Below you find the maximum atomic spin moment and Fermi velocity of 8 crystals of the NiAs type. None of these values were measured. They were calculated with LAK in VASP. All structures had been relaxed in advance. That relaxation used PBE, a different method. The mean atomic mass is not a calculated result. It follows directly from the chemical formula.

| crystal | mean atomic mass (u) | max. spin moment of an atom (μB) | mean Fermi velocity (×10⁵ m/s) |
|---|---|---|---|
| DyBi | 185.7 | 4.64 | 1.11 |
| MnBi | 132.0 | 3.98 | 6.35 |
| CrSe | 65.5 | 3.79 | 3.33 |
| MnAs | 64.9 | 3.64 | 5.71 |
| MnP | 43.0 | 2.97 | 4.53 |
| CoIr | 125.6 | 2.20 | 4.42 |
| CoCu | 61.2 | 2.00 | 5.87 |
| AlCo | 43.0 | 1.15 | 4.29 |

- Which crystal has the largest maximum atomic spin moment? The answer is DyBi, with 4.64 μB. The smallest maximum atomic spin moment is found for AlCo, with 1.15 μB.
- Now compare the maximum atomic spin moment with the mean atomic mass. Crystals with a larger maximum atomic spin moment mostly have a higher mean atomic mass as well. This is a tendency, not a strict rule.
- The trend has exceptions, and MnAs and CoIr are one example. MnAs has a larger maximum atomic spin moment than CoIr (3.64 μB versus 2.20 μB). Still, the mean atomic mass of MnAs is lower (64.9 u versus 125.6 u).
- Some crystals contain cobalt. There are 3 of them. On average, their maximum atomic spin moment is 1.78 μB. For the others, the average is 3.80 μB.